### Values of elastic constant C12, elastic constant C44 and elastic constant C13 in crystals of space group P-62m

Below you will find 12 crystals of space group P-62m, each with its elastic constant C12, elastic constant C44 and elastic constant C13 as calculated in the unnamed code with PBEsol.

```
crystal     C12 (GPa)  C44 (GPa)  C13 (GPa)
Ta2MoN3        273.95     163.56     210.79
Fe6Si2B        185.06     148.89     171.67
TiTaGe         119.28     110.59     141.79
Al2Ir          169.32      68.71      98.91
YAgSn           49.42      59.47      64.89
ThAlRh          82.27      57.82     117.09
Ca3Ag3SbP2      45.42      41.17      41.92
ThNa2F6         42.24      23.23      32.14
ThK2F6          35.09      15.03      22.57
ThRb2F6         34.68      14.07      21.64
BaI2            22.41      13.90      19.08
ThCs2F6         35.95      12.70      21.29
```

The elastic constant C44 is highest for Ta2MoN3 (163.56 GPa) and lowest for ThCs2F6 (12.70 GPa). There is a tendency for a higher elastic constant C13 to go with a higher elastic constant C44. It is a tendency, not a strict rule. The tendency does not hold for ThAlRh and Al2Ir. Although ThAlRh has a higher elastic constant C13 (117.09 GPa against 98.91 GPa), its elastic constant C44 (57.82 GPa) is lower than that of Al2Ir (68.71 GPa). The 4 crystals that contain fluorine have a mean elastic constant C44 of 16.26 GPa, the others one of 83.01 GPa.